**Calculated minimum optical phonon frequency, shear modulus, volume per atom and maximum zone-centre phonon frequency without LO shift for crystals that contain cobalt**

The table below holds calculated values of minimum optical phonon frequency, shear modulus, volume per atom and maximum zone-centre phonon frequency without LO shift for 12 crystals that contain cobalt. All of them come from MACE-MPA-0 runs in MACE.

| crystal | structure | min. optical phonon at Γ (cm⁻¹) | shear modulus (GPa) | volume per atom (Å³) | max. phonon at Γ, no LO shift (cm⁻¹) |
|---|---|---|---|---|---|
| CrCoO3 | R32 | 158.25 | 83.29 | 9.72 | 557.2 |
| Co2NiSi2 | P3m1 | 147.31 | 69.93 | 11.95 | 426.6 |
| FeCoNi | Imm2 | 144.98 | 72.19 | 11.27 | 222.3 |
| Fe2CoRh | Cmcm | 117.60 | 83.20 | 12.73 | 274.5 |
| Co6Ir | C2/m | 101.86 | 113.14 | 11.60 | 220.6 |
| Co2NiPd | P2_1/m | 97.67 | 81.97 | 12.25 | 261.9 |
| NbCo3Ir3Mo | Pm | 88.19 | 130.61 | 13.48 | 218.3 |
| ZnCo3NiCu3 | P-6m2 | 84.54 | 60.12 | 11.59 | 249.0 |
| Co3Pt3Mo2 | Pmmm | 81.24 | 129.67 | 13.76 | 207.3 |
| Co5Si3Ge2 | P2/m | 61.63 | 41.80 | 11.09 | 393.9 |
| Co3Ag3Sn2 | Pmm2 | 54.06 | 30.94 | 16.25 | 196.3 |
| CoRuH3 | Cmcm | −577.02 | 39.48 | 6.84 | 1358.2 |

The table shows a tendency for the volume per atom to decrease as the maximum zone-centre phonon frequency without LO shift increases. Co2NiSi2 breaks the pattern relative to FeCoNi. Its maximum zone-centre phonon frequency without LO shift is higher (426.6 cm⁻¹ against 222.3 cm⁻¹), and still its volume per atom is larger (11.95 Å³ against 11.27 Å³). The volume per atom ranges from 6.84 Å³ for CoRuH3 to 16.25 Å³ for Co3Ag3Sn2. The table lists imaginary frequencies as negative numbers. Any negative value therefore tells us that the structure is unstable as given.